**Crystals of space group Cm: mean nearest-neighbour distances**

The table lists the mean nearest-neighbour distances of 10 crystals of space group Cm, calculated with PBEsol in VASP. The mean atomic mass needs no calculation of the crystal. The formula gives it.

```
crystal      mean atomic mass (u)  mean nearest-neighbour distance (Å)
Ga4SbAsP2                   67.19                                 2.40
YSc2In3N6                   50.61                                 2.27
Zr3Hf2TiN6                  63.55                                 2.21
Zn4Be2Se3S3                 51.05                                 2.24
Zn3Cd2O5                    50.10                                 2.01
Al2In2BAs5                  66.90                                 2.35
Si7C                        26.08                                 2.13
ZrSiC2                      35.83                                 1.98
TiNb2VO8                    34.38                                 1.89
In2Te3                     122.49                                 2.78
```

Crystals with a higher mean atomic mass mostly have a larger mean nearest-neighbour distance. An exception: Zr3Hf2TiN6 has a higher mean atomic mass than YSc2In3N6 (63.55 u against 50.61 u), and still its mean nearest-neighbour distance of 2.21 Å is smaller than that of YSc2In3N6, 2.27 Å. The tendency fails for ZrSiC2 and Si7C too. With 35.83 u against 26.08 u, the mean atomic mass of ZrSiC2 is higher, yet its mean nearest-neighbour distance, 1.98 Å, is smaller than the 2.13 Å found for Si7C. Calculations of this kind do not establish that all these crystals can be made, and some are known only on paper.